Calculated density of states near the Fermi level, volume per atom and Fermi velocity in crystals of three elements

Each row holds one of 11 crystals of three elements. The columns give density of states near the Fermi level, volume per atom and Fermi velocity. The values come from calculations with LDA in GPAW.

| crystal | structure | DOS within 0.2 eV of the Fermi level (states/eV per atom) | volume per atom (Å³) | mean Fermi velocity (×10⁵ m/s) |
|---|---|---|---|---|
| TiNbMo2 | P2/m | 1.1 | 15.451 | 3.978 |
| TiNbMo2 | Cmmm | 1.0 | 15.437 | 4.181 |
| VGaNi2 | Heusler | 0.9 | 11.409 | 2.324 |
| CrBC | P-6m2 | 0.7 | 7.045 | 3.600 |
| LiCo2Ge | Heusler | 0.6 | 10.319 | 3.559 |
| ScGaNi2 | Heusler | 0.6 | 12.790 | 4.856 |
| YPd2Sn | Heusler | 0.5 | 18.203 | 5.090 |
| NbRuGe | P-6m2 | 0.5 | 14.755 | 5.778 |
| GaAuTe2 | P-3m1 | 0.4 | 23.553 | 7.730 |
| Li2AgBi | Heusler | 0.3 | 17.266 | 7.590 |
| ZrTaC2 | R-3m | 0.3 | 11.487 | 7.209 |

In most pairs of crystals, the one with the higher Fermi velocity also has the larger volume per atom. One exception is ZrTaC2. Its Fermi velocity of 7.209 ×10⁵ m/s exceeds the 3.978 ×10⁵ m/s of TiNbMo2 (P2/m). Its volume per atom, 11.487 Å³, is nevertheless smaller than the 15.451 Å³ of TiNbMo2 (P2/m). Another departure from the tendency involves CrBC and VGaNi2. Of the two, CrBC has the higher Fermi velocity (3.600 ×10⁵ m/s versus 2.324 ×10⁵ m/s). Its volume per atom is smaller, however, with 7.045 Å³ versus 11.409 Å³ for VGaNi2. The volume per atom ranges from 7.045 Å³ for CrBC to 23.553 Å³ for GaAuTe2.